# Table: minimum optical phonon frequency and density for crystals of space group P4/mmm

Runs with MACE-MPA-0 in MACE 0.3.16 give the minimum optical phonon frequency and density of 10 crystals of space group P4/mmm shown below.

```
crystal,min. optical phonon at Γ (cm⁻¹),density (g/cm³)
LiHf2BiO6,-251,8.0
BaMgCd2O4,-226,6.0
Ca2InAuO4,-132,6.5
La2VRuO6,-101,7.0
Sn2TeSe,-70,6.1
HfNiPb5,-43,11.6
NaMg4As2P,-37,2.6
Ba3ZnP2Se,40,4.2
Fe3Co2Pt,85,10.6
Fe3Pt,123,11.5
```

Sorted by density, the crystals show no clear pattern in minimum optical phonon frequency. The density is highest for HfNiPb5, at 11.6 g/cm³, and lowest for NaMg4As2P, at 2.6 g/cm³. The density hardly separates BaMgCd2O4 (6.0 g/cm³) from Sn2TeSe (6.1 g/cm³), yet the minimum optical phonon frequency does: −226 cm⁻¹ for the first, −70 cm⁻¹ for the second. The table lists imaginary frequencies as negative numbers. Where one appears, the structure is not stable in this form.